## Calculated electron–phonon coupling constant and formation energy of crystals of space group Cmcm

Below are 8 crystals of space group Cmcm with their electron–phonon coupling constant and formation energy. The values come from PBEsol calculations in the unnamed plane-wave code. The mean atomic mass is not a calculated result. It follows from the formula.

<table>
<tr><th>crystal</th><th>mean atomic mass (u)</th><th>electron–phonon coupling λ</th><th>formation energy (eV/atom)</th></tr>
<tr><td>Pt2W</td><td>191.33</td><td>0.29</td><td>-0.3675</td></tr>
<tr><td>ZrAl</td><td>59.10</td><td>0.49</td><td>-0.4729</td></tr>
<tr><td>NbP</td><td>61.94</td><td>0.57</td><td>-0.8750</td></tr>
<tr><td>V3Mo</td><td>62.19</td><td>0.77</td><td>-0.0727</td></tr>
<tr><td>Ta3Mo</td><td>159.70</td><td>0.64</td><td>-0.0785</td></tr>
<tr><td>SrSi</td><td>57.85</td><td>0.22</td><td>-0.5184</td></tr>
<tr><td>Ti3Ru</td><td>61.17</td><td>0.53</td><td>-0.3651</td></tr>
<tr><td>Nb3Mo</td><td>93.67</td><td>0.83</td><td>-0.0605</td></tr>
</table>

Of all the entries, Nb3Mo has the largest electron–phonon coupling constant, at 0.83. The smallest is that of SrSi, at 0.22. There is a general tendency for the electron–phonon coupling constant to increase with the formation energy. Pt2W and NbP go against this: Pt2W has the higher formation energy (-0.3675 eV/atom against -0.8750 eV/atom), yet its electron–phonon coupling constant is smaller (0.29 against 0.57). Crystals that contain molybdenum (3 of them) have an average electron–phonon coupling constant of 0.75, and the others one of 0.42. No monotonic trend in the electron–phonon coupling constant appears down the group in V3Mo 0.77, Nb3Mo 0.83, Ta3Mo 0.64.